## Computed values of distance to the site's neighbours, change in volume per atom and substitution energy for zinc-doped crystals

This table gives calculated values of the distance to the site's neighbours, change in volume per atom and substitution energy for 12 zinc-doped crystals, with every calculation done in UPET 0.3.1 at the PET-OMat-S level.

| crystal | crystal structure | defect | mean distance to neighbours (Å) | change in volume (%) | substitution energy (eV) |
|---|---|---|---|---|---|
| ScAl2GaN4 | Pm | Zn-doped, cell of 32 atoms | 2.0396 | 0.7 | 1.89 |
| AlCuS2 | I-42d | Zn-doped, cell of 32 atoms | 2.3634 | 0.8 | 0.29 |
| Al2CoRu | Heusler | Zn-doped, cell of 32 atoms | 2.6082 | 0.4 | 1.07 |
| Mg2AlAgTe4 | I-42m | Zn-doped, cell of 40 atoms | 2.6690 | -0.1 | 0.37 |
| AlCo | P4/mmm | Zn-doped, −0.5% biaxial strain in the (001) plane, cell of 32 atoms | 2.4843 | 0.0 | 1.07 |
| CdHg4TeSe4 | Imm2 | Zn-doped, cell of 30 atoms | 2.5198 | -1.7 | -0.92 |
| Al3Ga2InP6 | Cm | Zn-doped, cell of 36 atoms | 2.3769 | 0.1 | 0.63 |
| Pt | fcc | Zn-doped, cell of 27 atoms | 2.7715 | -0.5 | -1.46 |
| TiO2 | I4_1/amd | Zn-doped, cell of 30 atoms | 2.0847 | 1.4 | 8.58 |
| Cu3Sn | P6_3/mmc | Zn-doped, cell of 24 atoms | 2.6664 | -2.5 | -0.13 |
| CoNiSi4 | Pmmn | Zn-doped, cell of 24 atoms | 2.4634 | 3.6 | 3.19 |
| NaZrAl4 | Pm | Zn-doped, cell of 24 atoms | 3.0305 | -0.2 | 0.20 |

The distance to the site's neighbours ranges from 2.0396 Å for Zn-doped ScAl2GaN4, which has the smallest distance to the site's neighbours, up to 3.0305 Å for Zn-doped NaZrAl4, which has the largest distance to the site's neighbours. Crystals with a larger distance to the site's neighbours tend to have a smaller change in volume per atom, although this is a general tendency and not a strict rule. An example that breaks the trend is Zn-doped Mg2AlAgTe4, whose distance to the site's neighbours of 2.6690 Å is larger than the 2.5198 Å of Zn-doped CdHg4TeSe4, but whose change in volume per atom of -0.1 % is larger than the -1.7 % of Zn-doped CdHg4TeSe4. Although the distance to the site's neighbours of Zn-doped AlCo (2.4843 Å) is almost equal to that of Zn-doped CoNiSi4 (2.4634 Å), the two crystals differ clearly in change in volume per atom, with 0.0 % and 3.6 %. Only neutral defects are considered, and their energies are relative to the pure elements with which atoms are exchanged.